# Exercise: comparing shortest interatomic distance and volume per atom across crystals of the CsCl type

Using PBEsol as implemented in the unnamed code, the shortest interatomic distance and volume per atom were calculated for 9 crystals of the CsCl type. The results are shown below.

| crystal | shortest distance (Å) | volume per atom (Å³) |
|---|---|---|
| YCu | 2.97 | 20.14 |
| SnSb | 3.24 | 26.18 |
| AlCo | 2.44 | 11.24 |
| ScIr | 2.76 | 16.22 |
| ZrOs | 2.81 | 17.11 |
| TiFe | 2.53 | 12.40 |
| RbCl | 3.37 | 29.36 |
| AlRh | 2.57 | 13.13 |
| AlIr | 2.59 | 13.36 |

If you rank the crystals by volume per atom and then by shortest interatomic distance, you obtain the same list both times.